## Calculated band gaps of crystals that contain caesium

I calculated the band gaps of 10 crystals that contain caesium with optB86b-vdW, using VASP, and collected the results in the table below. The structures used here had already been relaxed with PBEsol. The mean atomic mass is not a result of the calculations. It follows directly from each formula.

| crystal | structure | band gap (eV) | mean atomic mass (u) |
|---|---|---|---|
| Cs2Ag8Te3Se3 | Pmm2 | 0.0 | 109.28 |
| CsCoCuS2 | I-4m2 | 0.0 | 63.90 |
| Cs2GeSnI6 | Fm-3m | 0.3 | 121.86 |
| Cs4PCl | P-6m2 | 0.3 | 99.68 |
| Cs2SnPbIBr5 | Pmmm | 0.7 | 111.81 |
| CsGeI3 | R3m | 0.8 | 117.25 |
| Cs3LiGe4 | Pnma | 1.1 | 87.02 |
| Cs2TeI6 | Fm-3m | 1.2 | 128.31 |
| CsPbBr3 | Pnma | 2.8 | 115.96 |
| CsHClF | Ima2 | 5.2 | 47.09 |

I could not find a clear link between the band gap and the mean atomic mass in these data.